The table below lists the volume per atom and shear modulus of 16 crystals that contain nitrogen, as I calculated them with HSE06 in the unnamed plane-wave code.

```
crystal	structure	volume per atom (Å³)	shear modulus (GPa)
Mg2Sc6N	Fm-3m	21.2	50
Ti3GeN4O2	P1	15.8	36
HfTi2N	Cmmm	14.8	111
ScN	zinc blende	14.4	50
Ge5SnN8	Pm	13.0	75
MgZrN2	P3m1	12.6	75
SiGe4SnN8	Pm	12.6	79
In3BN4	P-43m	12.4	89
Si2Ge3SnN8	Pm	12.3	83
GaIn4N5	R-3m	11.8	100
NbVN2	P3m1	11.6	59
ZrTaN2	Pmma	11.1	181
Nb4CN3	Fmm2	10.8	219
V6CN2	P-31m	10.2	152
TiMo3N4	P-3m1	9.7	230
Cr2N	P-31m	9.2	156
```

As a rule, the volume per atom falls as the shear modulus rises in this table, though not in every case. The tendency does not hold for HfTi2N and NbVN2. The shear modulus of HfTi2N is higher (111 GPa against 59 GPa), but its volume per atom (14.8 Å³) is larger than that of NbVN2 (11.6 Å³). The shear modulus ranges from 36 GPa for Ti3GeN4O2 to 230 GPa for TiMo3N4.

These results say nothing about whether each crystal can be made. Some of the crystals have so far been described only on paper.